### Band gaps of crystals that contain fluorine

Calculations with PBE in FLEUR MaX-R8.1 give the band gaps for the 9 crystals that contain fluorine in the table below. We did not relax the structures with the same method: that step had already been done with PBEsol. The mean atomic mass column is read off the formula of each crystal and was not calculated.

```
crystal      structure  mean atomic mass (u)  band gap (eV)
Cs3AlF6          Fm-3m                  54.0          6.673
Mg3ZnF8           C2/m                  24.2          5.826
BaClF           P4/nmm                  63.9          5.388
LiBiF6             R-3                  41.2          2.959
BaHgF4            R-3m                  69.0          2.340
ZnHF      half-Heusler                  28.5          2.122
CrF3              R-3c                  27.2          1.243
K2TlAgF6         Fm-3m                  50.4          0.199
TiOF              R-3m                  27.6          0.000
```

Knowing the band gap of a crystal in this table tells us little about its mean atomic mass. The band gap ranges from 0.000 eV for TiOF up to 6.673 eV for Cs3AlF6.